## The volume per atom and density of crystals of two elements

The following table contains the volume per atom and density of 15 crystals of two elements. None of the values are measured. They were obtained from calculations with PBE in VASP 6.6.1. The mean atomic mass is derived from the composition given by the formula, not from any calculation.

| crystal | mean atomic mass (u) | volume per atom (Å³) | density (g/cm³) |
|---|---|---|---|
| NaB3 (R-3m) | 13.86 | 9.85 | 2.3 |
| Mn2C (P4/mmm) | 40.63 | 9.93 | 6.8 |
| B3As (P6/mmm) | 26.84 | 10.22 | 4.4 |
| SnO2 (Imm2) | 50.24 | 11.38 | 7.3 |
| Al2C (F-43m) | 21.99 | 15.39 | 2.4 |
| Nb3Cd (P6_3/mmc) | 97.78 | 18.73 | 8.7 |
| KF (Amm2) | 29.05 | 19.82 | 2.4 |
| HfSi4 (Im-3m) | 58.17 | 20.41 | 4.7 |
| BiO (P6mm) | 112.49 | 23.24 | 8.0 |
| Bi2P5 (Fd-3m) | 81.83 | 24.27 | 5.6 |
| NaIn2 (cubic Laves) | 84.21 | 28.97 | 4.8 |
| Si2Sb (Cccm) | 59.31 | 30.83 | 3.2 |
| AlSn (P6/mmm) | 72.85 | 36.76 | 3.3 |
| ZnBr3 (P4/mmm) | 76.27 | 46.73 | 2.7 |
| Ba4Er (Fd-3m) | 143.32 | 60.05 | 4.0 |

Among the crystals in the table, Ba4Er has the largest volume per atom, at 60.05 Å³, and NaB3 the smallest, at 9.85 Å³. In general, the mean atomic mass is higher where the volume per atom is larger, with some exceptions. The comparison of Si2Sb with Nb3Cd runs against this pattern. Although Si2Sb has a larger volume per atom (30.83 Å³ versus 18.73 Å³), its mean atomic mass of 59.31 u is lower than that of Nb3Cd (97.78 u).